# Computed maximum atomic spin moment and change in volume per atom of selected point defects in crystals that contain vanadium

The calculations used r2SCAN+D3(BJ) as implemented in VASP. They were carried out for 8 point defects in crystals that contain vanadium. The table gives the resulting maximum atomic spin moment and change in volume per atom.

| crystal | crystal structure | defect | max. spin moment of an atom (μB) | change in volume (%) |
|---|---|---|---|---|
| VSnSe2S2 | P-3m1 | Al-doped, cell of 24 atoms | 1.27 | -5.25 |
| ZrVSe2S2 | P-3m1 | N-doped, cell of 24 atoms | 1.31 | -3.81 |
| VWSe2S2 | P3m1 | N-doped, cell of 24 atoms | 1.04 | -1.13 |
| VMoTe3Se | P3m1 | Br-doped, cell of 24 atoms | 1.38 | -1.08 |
| Zr2TiVS8 | P-3m1 | Se-doped, cell of 36 atoms | 1.29 | 0.56 |
| VMoS4 | P-6m2 | Al-doped, cell of 24 atoms | 0.92 | 0.66 |
| VS2 | P6_3/mmc | Sc-doped, cell of 24 atoms | 1.05 | 2.67 |
| VWTe2S2 | P-6m2 | Sb-doped, cell of 24 atoms | 1.30 | 3.68 |

In this table, the maximum atomic spin moment does not follow the change in volume per atom in any clear way. No crystal in the table exceeds the change in volume per atom of Sb-doped VWTe2S2, which is 3.68 %. None falls below that of Al-doped VSnSe2S2, which is -5.25 %.